The table lists the calculated volume per atom and band gap of 10 crystals that contain sodium, obtained at the r2SCAN+SOC level with the unnamed code.

| crystal | volume per atom (Å³) | band gap (eV) |
|---|---|---|
| Na3P (ReO3 type) | 41.26 | 0.6 |
| Cs2NaYBr6 (Fm-3m) | 36.45 | 4.6 |
| ThNa (Cmmm) | 33.58 | 0.0 |
| Th3Na (Cu3Au type) | 32.05 | 0.0 |
| NaBi (P4/mmm) | 28.69 | 0.0 |
| NaSrP (P-62m) | 25.35 | 1.8 |
| Na2CdPb (F-43m) | 25.09 | 0.0 |
| BaNaZr2O6 (P4/mmm) | 14.60 | 0.0 |
| NaTaO3 (cubic perovskite) | 12.26 | 2.7 |
| BaNaTi2O6 (P4/mmm) | 12.17 | 0.0 |

The largest volume per atom belonged to Na3P (41.26 Å³), the smallest to BaNaTi2O6 (12.17 Å³). The volumes per atom did not follow the band gaps in any evident way. The 3 crystals that contain oxygen had a mean volume per atom of 13.01 Å³, the rest one of 31.78 Å³.